For 11 crystals of three elements we calculated the mean nearest-neighbour distance and minimum direct gap with PBE, using Quantum ESPRESSO 7.5. The results are collected in the table below.

<table>
<tr><th>crystal</th><th>structure</th><th>mean nearest-neighbour distance (Å)</th><th>minimum direct gap (eV)</th></tr>
<tr><td>ScAuF4</td><td>R-3m</td><td>2.183</td><td>0.7</td></tr>
<tr><td>MgCd4Te5</td><td>Imm2</td><td>2.849</td><td>0.9</td></tr>
<tr><td>Au4SO</td><td>P-43m</td><td>2.127</td><td>0.9</td></tr>
<tr><td>Zn3SeS2</td><td>C222</td><td>2.417</td><td>1.0</td></tr>
<tr><td>CaZn3O4</td><td>Amm2</td><td>2.006</td><td>1.3</td></tr>
<tr><td>Zr2SN2</td><td>P-3m1</td><td>2.282</td><td>1.6</td></tr>
<tr><td>CaSnO3</td><td>Pnma</td><td>2.144</td><td>2.4</td></tr>
<tr><td>YScO3</td><td>cubic perovskite</td><td>2.172</td><td>2.4</td></tr>
<tr><td>AlInO3</td><td>R32</td><td>1.991</td><td>2.6</td></tr>
<tr><td>K3NbO8</td><td>I-42m</td><td>1.857</td><td>3.0</td></tr>
<tr><td>CaTiO3</td><td>Amm2</td><td>1.968</td><td>3.1</td></tr>
</table>

The table shows an inverse tendency between mean nearest-neighbour distance and minimum direct gap. A larger mean nearest-neighbour distance mostly comes with a smaller minimum direct gap. Zr2SN2 and Au4SO go against this tendency. The mean nearest-neighbour distance of Zr2SN2 (2.282 Å) is larger than that of Au4SO (2.127 Å), yet its minimum direct gap (1.6 eV) is larger than the minimum direct gap of Au4SO (0.9 eV).

Group the rows into the 7 crystals that contain oxygen and the rest. The first group has a mean minimum direct gap of 2.2 eV, the second a mean of 1.1 eV. Compare CaZn3O4 (mean nearest-neighbour distance 2.006 Å) with AlInO3 (mean nearest-neighbour distance 1.991 Å). The mean nearest-neighbour distance is nearly the same, yet the minimum direct gap is 1.3 eV in one case and 2.6 eV in the other. The largest minimum direct gap in the table belongs to CaTiO3, and the smallest minimum direct gap belongs to ScAuF4.